# Table of electron mean free path at 300 K, Drude plasma energy and elastic constant C11 for crystals that contain antimony

This table contains calculated electron mean free path at 300 K, Drude plasma energy and elastic constant C11 for 6 crystals that contain antimony. Method: r2SCAN. Program: unnamed code.

```
crystal           electron mean free path at 300 K (nm)  Drude plasma energy (eV)  C11 (GPa)
ScSb (rock salt)                                   31.1                      2.63     160.27
Mo2SbP (P-6m2)                                      4.9                      4.95     267.28
NiSb (NiAs type)                                   12.8                      6.42     198.28
PtSb (NiAs type)                                    6.6                      6.49     180.48
PdSb (NiAs type)                                    7.6                      6.85     155.81
SnSb (rock salt)                                    9.7                      8.66     132.81
```

The elastic constant C11 is highest for Mo2SbP (267.28 GPa) and lowest for SnSb (132.81 GPa). Where the elastic constant C11 is higher, the Drude plasma energy is mostly lower. The tendency does not hold in every case. Compare NiSb and ScSb: the former has the higher elastic constant C11 (198.28 GPa against 160.27 GPa), but its Drude plasma energy is higher (6.42 eV against 2.63 eV). The series NiSb 198.28 GPa, PdSb 155.81 GPa, PtSb 180.48 GPa shows no steady trend of elastic constant C11 with the varied element.